For 10 crystals of space group Cmmm, density and volume per atom were computed at the r2SCAN level using VASP and are summarized in the table. Mean atomic mass is determined by the formula and was not computed.

| crystal | density (g/cm³) | volume per atom (Å³) | mean atomic mass (u) |
|---|---|---|---|
| CdSn2Pb3Te6 | 7.294 | 32.956 | 145 |
| BiSbSeO2 | 8.213 | 17.861 | 88 |
| TaMo3 | 12.008 | 16.207 | 117 |
| Al4RuMo | 5.841 | 14.449 | 51 |
| RbTa2O5 | 8.600 | 12.728 | 66 |
| Hf2NbN3 | 12.038 | 11.309 | 82 |
| ZrSiO4 | 4.925 | 10.300 | 31 |
| Hf3GeO8 | 9.927 | 10.261 | 61 |
| V2AlB2 | 4.878 | 10.245 | 30 |
| LiTi3O4 | 4.871 | 9.143 | 27 |

The density of Hf2NbN3, 12.038 g/cm³, is the maximum of the set. The minimum, 4.871 g/cm³, belongs to LiTi3O4. A higher mean atomic mass is mostly accompanied by a higher density.

For CdSn2Pb3Te6 and Hf2NbN3 the trend does not hold: CdSn2Pb3Te6 has the higher mean atomic mass (145 u, 82 u for Hf2NbN3), and its density of 7.294 g/cm³ is lower than the 12.038 g/cm³ of Hf2NbN3. CdSn2Pb3Te6 is the less dense of the two even though its atoms are heavier. The reason is volume: its volume per atom is 32.956 Å³, compared with 11.309 Å³ for Hf2NbN3, and density equals mean atomic mass divided by volume per atom.